MACE was used with MACE-MPA-0 to calculate the distance to the site's neighbours, change in volume per atom and substitution energy of the 15 point defects in crystals that contain magnesium tabulated below.

```
crystal     crystal structure                                                             defect  mean distance to neighbours (Å)  change in volume (%)  substitution energy (eV)
Mg3Zn5O8                 Imm2                                         La-doped, cell of 32 atoms                            2.284                   4.7                    -0.205
MgGeN2                 Pna2_1                                         Si-doped, cell of 32 atoms                            2.371                   4.2                     3.927
MgCu2Sn              P6_3/mmc                                         Bi-doped, cell of 24 atoms                            3.068                   2.4                     0.764
MgTiB2O6                  R-3                                         Zr-doped, cell of 40 atoms                            2.116                   2.3                    -0.883
MgZnO2                   P3m1                                         Ag-doped, cell of 36 atoms                            2.264                   1.7                     3.086
MgZnSe2                 I-42d                                         Ag-doped, cell of 32 atoms                            2.652                   1.0                     2.456
MgCdPI                   P3m1  S-doped, −1% biaxial strain in the (0001) plane, cell of 36 atoms                            2.589                   0.9                    -1.327
Mg2SnSe3                 Immm                                         Bi-doped, cell of 30 atoms                            2.946                   0.9                     0.554
Mg2Cd4SeS5               P3m1                                         Ag-doped, cell of 36 atoms                            2.615                   0.4                     2.768
Mg3Al2O6                  R3m                                         Ag-doped, cell of 44 atoms                            2.216                   0.0                     4.327
Mg2PtSi              P6_3/mmc                                         Cu-doped, cell of 32 atoms                            2.426                  -0.2                     2.292
MgZn3Hg2S6                 Cm                                         Cu-doped, cell of 24 atoms                            2.309                  -0.3                     1.450
Mg3ZnO4                 Pm-3m                                         Li-doped, cell of 32 atoms                            2.182                  -0.6                    -0.841
MgCd3S4                   R3m                                         Cu-doped, cell of 32 atoms                            2.395                  -1.0                     2.712
Ba2MgInGe2               Pmm2                                         Mn-doped, cell of 24 atoms                            2.532                  -1.2                     0.792
```

The largest distance to the site's neighbours in the table belongs to Bi-doped MgCu2Sn (3.068 Å), and the smallest to Zr-doped MgTiB2O6 (2.116 Å). The distance to the site's neighbours of a crystal here gives little indication of its change in volume per atom. La-doped Mg3Zn5O8 and Cu-doped MgZn3Hg2S6 have nearly the same distance to the site's neighbours (2.284 Å and 2.309 Å) but clearly different values of change in volume per atom (4.7 % and -0.3 %). Averaged over the 5 entries that contain oxygen, the distance to the site's neighbours is 2.212 Å, compared with 2.590 Å for the rest.